I ran PBEsol calculations in FLEUR for 18 crystals of three elements. The table gives their densities of states near the Fermi level. The crystal structures had been relaxed beforehand with LDA, a different method from the one used here. Mean atomic mass needs no calculation here. The formula alone gives it.

| crystal | structure | mean atomic mass (u) | DOS within 0.2 eV of the Fermi level (states/eV per atom) |
|---|---|---|---|
| NiHO2 | Cmcm | 22.92 | 0.32 |
| AgPtPb | Imma | 170.05 | 0.64 |
| Zr6TiTe2 | P-62m | 94.49 | 0.77 |
| CuPtSn2 | P-3m1 | 124.01 | 0.35 |
| TaSi3Ge4 | P-43m | 69.47 | 0.44 |
| TiTaCo6 | P4/mmm | 72.80 | 1.06 |
| InAgO | P4/mmm | 79.56 | 0.22 |
| InCuPd | P3m1 | 94.93 | 0.35 |
| Na2MgHg | P6_3/mmc | 67.72 | 0.49 |
| Fe3Ni4Pt | I4/mmm | 74.67 | 0.74 |
| Nb2AsP | Imm2 | 72.93 | 0.17 |
| VMnS4 | Cmmm | 39.02 | 0.73 |
| Mn3Mo3Sn2 | Pm | 86.26 | 0.83 |
| VMoN2 | P6_3/mmc | 43.73 | 0.42 |
| Ni4SiGe3 | Pm | 60.09 | 0.28 |
| Zr6VTe2 | P-62m | 94.83 | 0.81 |
| Zr6MnTe2 | P-62m | 95.28 | 0.93 |
| In2AgAu | Cmmm | 133.62 | 0.29 |

TiTaCo6 has the highest density of states near the Fermi level in the table, at 1.06 states/eV per atom. Nb2AsP has the lowest, at 0.17 states/eV per atom. In this set, the mean atomic mass doesn't follow the density of states near the Fermi level in any clear direction.